Using PBEsol calculations run in VASP 6.6.1, the minimum optical phonon frequency, Fermi velocity and mean nearest-neighbour distance were determined for 9 crystals that contain platinum. The results are shown below.

```
crystal,min. optical phonon at Γ (cm⁻¹),mean Fermi velocity (×10⁵ m/s),mean nearest-neighbour distance (Å)
FeCoPt2 (Pmmm),86,3.060,2.6374
BeAgPt2 (Heusler),117,9.651,2.6255
HgPt3 (Cu3Au type),101,3.857,2.8337
AlCuPt2 (P3m1),54,6.160,2.5579
InPt3 (Cu3Au type),103,3.894,2.8235
AgPtMo2 (Pmm2),89,3.814,2.7115
CoPtSi2 (P4/mmm),44,5.118,2.4668
NiPtRu2 (P3m1),76,3.149,2.5562
YPt2Sn (Heusler),42,7.401,2.9133
```

Of the crystals listed, YPt2Sn has the largest mean nearest-neighbour distance (2.9133 Å), while the smallest mean nearest-neighbour distance belongs to CoPtSi2 (2.4668 Å). Comparing the mean nearest-neighbour distance with the minimum optical phonon frequency across the table reveals no clear trend. Although the mean nearest-neighbour distance of FeCoPt2 (2.6374 Å) is close to that of BeAgPt2 (2.6255 Å), the minimum optical phonon frequency is 86 cm⁻¹ for the one and 117 cm⁻¹ for the other.